# Data for point defects in crystals that contain oxygen: distance to the site's neighbours and change in volume per atom

The table below lists the distance to the site's neighbours and change in volume per atom of 11 point defects in crystals that contain oxygen, as calculated with PET-OMAD-S+D3(BJ) in UPET.

\begin{tabular}{lrrrr}
\hline
crystal & crystal structure & defect & mean distance to neighbours (Å) & change in volume (\%) \\
\hline
GeO2 & P4\_2/mnm & 25\% F, −1.6\% biaxial strain in the (001) plane & 2.052 & 9.656 \\
AlAgO2 & P6\_3/mmc & 25\% As & 2.115 & 5.622 \\
Li2SiO3 & Cmc2\_1 & Cd-doped, cell of 36 atoms & 2.184 & 4.178 \\
Bi2SiO5 & Cmc2\_1 & S-doped, cell of 32 atoms & 2.052 & 3.367 \\
LiInO2 & P4/nmm & 25\% Mg, +1.5\% biaxial strain in the (001) plane & 1.916 & 1.404 \\
Ba2ZrTiO6 & Fm-3m & Ta-doped, cell of 40 atoms & 1.978 & 1.090 \\
BaSrZr2O6 & Imm2 & 8.33\% F & 2.188 & 0.855 \\
GeSn3O8 & Pmmm & Sb-doped, cell of 24 atoms & 1.988 & 0.505 \\
BaSrO2 & C2/m & 11.1\% La, −3.6\% biaxial strain in the (11-20) plane & 2.517 & 0.093 \\
Y2O3 & P-3m1 & Sc-doped, cell of 45 atoms & 2.298 & -0.857 \\
ZnSnO3 & R3c & Ga-doped, cell of 40 atoms & 2.011 & -1.353 \\
\hline
\end{tabular}

Of the crystals listed, BaSrO2 with 11.1% La has the largest distance to the site's neighbours, at 2.517 Å, and LiInO2 with 25% Mg the smallest, at 1.916 Å. No clear relation between the change in volume per atom and the distance to the site's neighbours is seen in this table. A mean distance to the site's neighbours of 2.228 Å is found for the 3 crystals that contain barium, compared with 2.077 Å for the rest.